We consider 8 crystals of space group P4mm. Their band gaps were computed in VASP 6.6.1 at the MS2 level and are listed below. The crystal structures had been relaxed beforehand with PBEsol. The mean atomic mass is not a result of the calculations. It follows directly from the formula.

| crystal | band gap (eV) | mean atomic mass (u) |
|---|---|---|
| Fe2Co3Pt3 | 0.000 | 109.2 |
| Hf2Si2PI | 0.000 | 95.2 |
| Al3CoPtIr | 0.000 | 87.9 |
| Cu4SbAs | 0.000 | 75.1 |
| PbTiO3 | 1.960 | 60.6 |
| Ba2ZrTiO6 | 2.736 | 51.0 |
| Sr2ZrTiO6 | 2.942 | 41.0 |
| Ca2ZrTiO6 | 3.394 | 31.5 |

An inverse trend is visible. Crystals with a larger band gap mostly show a lower mean atomic mass. Consider the 4 crystals that contain oxygen. Their mean band gap is 2.758 eV. The remaining crystals average 0.000 eV. The series Ca2ZrTiO6 3.394 eV, Sr2ZrTiO6 2.942 eV, Ba2ZrTiO6 2.736 eV follows one group downwards. At each step the band gap becomes smaller.